### Crystals of space group I4_1/amd that contain oxygen: minimum direct gaps

Calculations with PBE in FLEUR MaX-R8.1 supply the minimum direct gaps of 10 crystals of space group I4_1/amd that contain oxygen, which the following table sets side by side. A prior relaxation with PBEsol fixes the crystal structures used here. The mean atomic mass is simple arithmetic on the formula, not an output of the calculations.

```
crystal  mean atomic mass (u)  minimum direct gap (eV)
CaZnO2                  34.36                    3.165
HfSnO4                  60.20                    2.572
TiSnO4                  38.43                    2.788
LiScO2                  20.97                    3.973
HfTiO4                  48.39                    3.660
ZrO2                    41.07                    4.175
GeO2                    34.88                    2.960
HfSiO4                  45.10                    5.893
LiLuO2                  53.48                    4.088
ZrSiO4                  30.55                    4.989
```

HfSiO4 has the largest minimum direct gap in the table, 5.893 eV, while HfSnO4 has the smallest, 2.572 eV. The mean atomic masses scatter without a clear trend when we order the crystals by minimum direct gap.